On the density of states near the Fermi level and Fermi velocity of crystals of four elements

Calculations with rSCAN in VASP 6.6.1 provide the density of states near the Fermi level and Fermi velocity of the 13 crystals of four elements gathered in the table below. The geometries on which these values rest were obtained earlier by relaxation with r2SCAN. The mean atomic mass in the table is not a result of the calculations but follows directly from the chemical formula.

| crystal | structure | DOS within 0.2 eV of the Fermi level (states/eV per atom) | mean atomic mass (u) | mean Fermi velocity (×10⁵ m/s) |
|---|---|---|---|---|
| TiFeNiPt | P4mm | 0.8 | 89.4 | 3.278 |
| TaGeSnC | Pmm2 | 0.5 | 96.1 | 4.708 |
| LaLuBiP | R3m | 0.2 | 138.5 | 5.491 |
| ZrMoCN | R3m | 0.4 | 53.3 | 5.005 |
| TiWSiC | R3m | 0.7 | 68.0 | 3.895 |
| ZnCuTeS | R3m | 0.4 | 72.1 | 4.786 |
| GeSnPbC | Pmm2 | 0.2 | 102.6 | 6.841 |
| NbVSiN | R3m | 0.9 | 46.5 | 3.055 |
| HgPbSeS | P4/mmm | 0.2 | 129.7 | 7.322 |
| YNbCoAu | Amm2 | 0.5 | 109.4 | 3.795 |
| ZnPbSeS | P4/mmm | 0.2 | 95.9 | 7.743 |
| NbGeSnC | Pmm2 | 0.5 | 74.1 | 4.224 |
| ZrMoSiGe | Pmmm | 0.5 | 72.0 | 5.705 |

The Fermi velocity broadly moves against the density of states near the Fermi level, so that crystals whose density of states near the Fermi level is higher tend to have a Fermi velocity that is lower. The tendency does not hold everywhere. Compared with ZnCuTeS, ZrMoSiGe has the higher density of states near the Fermi level (0.5 states/eV per atom against 0.4 states/eV per atom) but a Fermi velocity that is higher, 5.705 ×10⁵ m/s against 4.786 ×10⁵ m/s. The highest Fermi velocity in the table belongs to ZnPbSeS and the lowest to NbVSiN, the two values being 7.743 ×10⁵ m/s and 3.055 ×10⁵ m/s. A mean Fermi velocity of 7.302 ×10⁵ m/s is found for the 3 crystals that contain lead, and of 4.394 ×10⁵ m/s for the rest.